I used GPAW 26.7.0 with PBEsol to calculate the electron affinity, mean nearest-neighbour distance and minimum direct gap of 12 films with (11-20) faces that contain sulfur, and the table lists the results.

```
crystal           crystal structure    film  electron affinity (eV)  mean nearest-neighbour distance (Å)  minimum direct gap (eV)
Pb3Se2S(11-20)                P-3m1   8.5 Å                     3.6                                 2.78                     1.13
Cd2HgSeS2(11-20)               P3m1   6.3 Å                     4.3                                 2.50                     1.32
MgCdTeS(11-20)                  R3m   4.3 Å                     3.5                                 2.48                     2.54
GeS(11-20)                      R3m  22.6 Å                     4.1                                 2.47                     0.58
LiInS2(11-20)                   R3m   3.8 Å                     3.4                                 2.44                     3.21
AlInS3(11-20)                   R3c  12.6 Å                     5.1                                 2.39                     1.04
CdZnS2(11-20)                  P3m1   7.9 Å                     4.0                                 2.33                     2.14
Li2S(11-20)                P6_3/mmc   9.7 Å                     1.9                                 2.31                     3.15
Zn2SeS(11-20)                   R3m   7.8 Å                     3.7                                 2.30                     2.17
In2CS(11-20)                   P3m1   7.6 Å                     4.5                                 2.23                     0.57
Ga2CS(11-20)                    R3m   8.8 Å                     4.2                                 2.06                     0.78
ZnSiCS(11-20)                   R3m   9.9 Å                     4.0                                 1.98                     1.19
```

Crystals with a larger electron affinity mostly have a smaller minimum direct gap. Compared with Pb3Se2S(11-20), CdZnS2(11-20) has a larger electron affinity, 4.0 eV against 3.6 eV. Its minimum direct gap, however, is larger: 2.14 eV for CdZnS2(11-20) and 1.13 eV for Pb3Se2S(11-20). Cd2HgSeS2(11-20) and GeS(11-20) form another exception. In my results the electron affinity of Cd2HgSeS2(11-20) is 4.3 eV and that of GeS(11-20) is 4.1 eV, making it the larger electron affinity of the two. The minimum direct gap of Cd2HgSeS2(11-20), however, is 1.32 eV, which is larger than the 0.58 eV found for GeS(11-20). Taking the 3 crystals that contain carbon as a group, I obtain a mean minimum direct gap of 0.85 eV, against 1.92 eV for all other entries.